This table contains calculated values of electron affinity, ionisation energy and minimum direct gap for 9 films that contain boron. All calculations were done in VASP using HSE06. Structural relaxation had been carried out beforehand with PBEsol.

| crystal | crystal structure | film | electron affinity (eV) | ionisation energy (eV) | minimum direct gap (eV) |
|---|---|---|---|---|---|
| GaBP2(11-20) | P3m1 | 5.2 Å | 5.056 | 5.7 | 1.07 |
| BP(110) | zinc blende | 9.6 Å | 4.824 | 6.1 | 2.35 |
| B2SbAs(11-20) | R3m | 7.1 Å | 4.358 | 5.4 | 1.57 |
| Al2BAs3(010) | – | 11 Å, As at the surface | 3.840 | 5.1 | 1.49 |
| Al2BAs2P(010) | – | 11 Å, P at the surface | 3.808 | 5.1 | 1.51 |
| B3BiSbAs(11-20) | P3m1 | 3.7 Å | 3.642 | 5.4 | 2.03 |
| NaBS2(110) | P2_1/c | 8.5 Å | 2.664 | 5.8 | 3.15 |
| BN(11-20) | wurtzite | 5.1 Å | 2.082 | 7.5 | 5.38 |
| AlBN2(11-20) | P3m1 | 8.6 Å | 2.076 | 5.9 | 3.85 |

GaBP2(11-20) has the largest electron affinity (5.056 eV) and AlBN2(11-20) the smallest (2.076 eV). There is a tendency for the minimum direct gap to be smaller in crystals whose electron affinity is larger. This does not hold for BP(110) and Al2BAs2P(010): BP(110) has the larger electron affinity of the two, 4.824 eV compared with 3.808 eV, while its minimum direct gap of 2.35 eV is larger than the 1.51 eV of Al2BAs2P(010). For the 3 crystals that contain phosphorus, the mean electron affinity is 4.563 eV. The rest have a mean of 3.110 eV.